Calculations with PBEsol in Quantum ESPRESSO gave the maximum gap near the Fermi level, change in volume per atom and distance to the site's neighbours listed here. The table holds 9 point defects in crystals that contain germanium.

\begin{tabular}{lrrrrr}
\hline
crystal & crystal structure & defect & max. gap near the Fermi level (eV) & change in volume (\%) & mean distance to neighbours (Å) \\
\hline
Ti3GeO8 & P2/m & 12.5\% H & 1.769 & 0.75 & 2.0504 \\
GeO2 & Pbcn & Al-doped, cell of 24 atoms & 2.193 & -0.17 & 1.9014 \\
GeC3O8 & C2 & 6.25\% N & 3.526 & 0.04 & 1.4576 \\
GeSn5N8 & F-43m & 5\% Sb & 0.327 & 0.66 & 2.0305 \\
Si3GeO8 & P2/m & 12.5\% P & 0.372 & 37.10 & 2.3979 \\
Ge3N4 & Fd-3m & S-doped, cell of 28 atoms & 0.632 & 4.93 & 2.3159 \\
HfGe2SnO8 & I-4 & 6.25\% F & 1.912 & 3.26 & 2.0665 \\
SiGeN2O & Cm & Cl-doped, cell of 30 atoms & 3.285 & 4.79 & 2.2476 \\
BaGeP2O8 & C2/m & F-doped, cell of 36 atoms & 3.696 & 2.51 & 1.6293 \\
\hline
\end{tabular}

Sort the crystals by distance to the site's neighbours. The change in volume per atom then mostly rises along the list. So a larger distance to the site's neighbours tends to go with a larger change in volume per atom. Compare GeSn5N8 with 5% Sb with F-doped BaGeP2O8. GeSn5N8 with 5% Sb has the larger distance to the site's neighbours: 2.0305 Å against 1.6293 Å. Its change in volume per atom is smaller, though: 0.66 % against 2.51 %. The change in volume per atom ranges from -0.17 % for Al-doped GeO2 to 37.10 % for Si3GeO8 with 12.5% P.